Listed below are the formation energies of 14 crystals that contain tungsten, as calculated with PBEsol in VASP. The mean atomic mass is taken from the formula of each crystal rather than from the calculations.

```
crystal     structure  mean atomic mass (u)  formation energy (eV/atom)
TaAgW3             Cm                   168                      0.2873
Ru3W             R-3m                   122                      0.4170
Nb3Co6NiW3         Cm                    96                     −0.1623
TaWMoP3         P-6m2                    92                     −0.7406
NbAlWC         P6_3mc                    79                     −0.3321
WN2          P6_3/mmc                    71                     −0.5103
YbZrWO6          P4mm                    60                     −2.9838
YAgW2O8          C2/m                    58                     −2.3164
WMoO4         P-42_1m                    57                     −2.0331
TaNb2WO8         Cmm2                    57                     −2.4856
CrW2S6O3         Cmmm                    55                     −0.7188
WTeO6            P4mm                    51                     −1.5119
VWO4             Pnc2                    50                     −2.2077
WSi3O8             C2                    33                     −2.4714
```

Of all crystals here, YbZrWO6 comes out with the lowest formation energy, −2.9838 eV/atom. At the other end is Ru3W, with 0.4170 eV/atom. Crystals with a higher mean atomic mass mostly have a higher formation energy as well. An exception: YbZrWO6 has a mean atomic mass of 60 u and WTeO6 one of 51 u, so the mean atomic mass of YbZrWO6 is higher. Even so, the formation energy of YbZrWO6 (−2.9838 eV/atom) is lower than that of WTeO6 (−1.5119 eV/atom). Likewise, YAgW2O8 does not follow the tendency when set beside CrW2S6O3. Its mean atomic mass (58 u) is higher than that of CrW2S6O3 (55 u), while its formation energy (−2.3164 eV/atom) is lower than that of CrW2S6O3 (−0.7188 eV/atom). If you take only the 8 crystals that contain oxygen, the mean formation energy is −2.0911 eV/atom, compared with −0.1735 eV/atom for the rest. Keep in mind that calculations like these don't show whether all of these crystals can actually be made. Some of them exist only on paper.